## Calculated values of volume per atom and density for crystals of space group P6/mmm that contain selenium

Calculations with PBE in the unnamed code were carried out for 8 crystals of space group P6/mmm that contain selenium. The resulting volume per atom and density are summarized in the table. Unlike the other quantities, the mean atomic mass was not calculated but derived from the formula.

| crystal | volume per atom (Å³) | density (g/cm³) | mean atomic mass (u) |
|---|---|---|---|
| ZnSe5 | 21.3 | 6 | 76.7 |
| Zn2Se | 19.5 | 6 | 69.9 |
| ZrGa2Se2 | 23.0 | 6 | 77.7 |
| BeSe5 | 33.1 | 3 | 67.3 |
| InSe | 28.2 | 6 | 96.9 |
| Be3Te2Se | 33.3 | 3 | 60.2 |
| Hf2SeS3 | 32.8 | 4 | 88.7 |
| Mn2RuSe4 | 36.3 | 3 | 75.3 |

Values of the volume per atom range from 19.5 Å³ for Zn2Se to 36.3 Å³ for Mn2RuSe4. Crystals with a larger volume per atom tend to have a lower density.

PBE usually gives volumes slightly larger than measured, and thus densities that are slightly too low.